# Crystals that contain sodium: calculated mean nearest-neighbour distance and density

This table collects calculated mean nearest-neighbour distance and density for 14 crystals that contain sodium, obtained with PBEsol in VASP. The column for mean atomic mass is derived from the formula alone.

| crystal | structure | mean nearest-neighbour distance (Å) | density (g/cm³) | mean atomic mass (u) |
|---|---|---|---|---|
| NaLiB2O4 | Pc | 1.534 | 2.3 | 14.44 |
| Na2LiAlF6 | Fm-3m | 1.992 | 3.0 | 19.39 |
| NaCdC12 | P6/mmm | 1.680 | 2.6 | 19.97 |
| K3NaF4 | Pm-3m | 2.596 | 2.6 | 27.03 |
| Na3SbO4 | P-43n | 2.068 | 3.5 | 31.84 |
| Na2PdC2 | P-3m1 | 1.952 | 3.3 | 35.28 |
| NaScZn4P4 | P2/m | 2.444 | 4.3 | 45.34 |
| NaAgCl2 | P4/nmm | 2.711 | 4.0 | 50.44 |
| Na2TiZnSe3S | Cm | 2.490 | 3.7 | 53.52 |
| KNaTe | half-Heusler | 3.341 | 2.7 | 63.23 |
| NaAuS2 | I4_1/amd | 2.438 | 6.2 | 71.02 |
| NaBiS2 | Pmmn | 2.768 | 5.3 | 74.02 |
| K3NaI4 | Pm-3m | 3.444 | 3.3 | 80.99 |
| Na2AgBiSb2 | P-4m2 | 3.087 | 5.9 | 101.06 |

Where the mean atomic mass is higher, the mean nearest-neighbour distance is usually larger too. The tendency does not hold for NaAuS2 and K3NaF4. With 71.02 u against 27.03 u, NaAuS2 leads in mean atomic mass, while its mean nearest-neighbour distance of 2.438 Å is smaller than the 2.596 Å of K3NaF4. Likewise, NaBiS2 has a higher mean atomic mass than KNaTe, with 74.02 u against 63.23 u, and yet the mean nearest-neighbour distance of NaBiS2, at 2.768 Å, is smaller than the value of 3.341 Å for KNaTe. Of all entries, K3NaI4 has the largest mean nearest-neighbour distance, 3.444 Å, and NaLiB2O4 the smallest, 1.534 Å.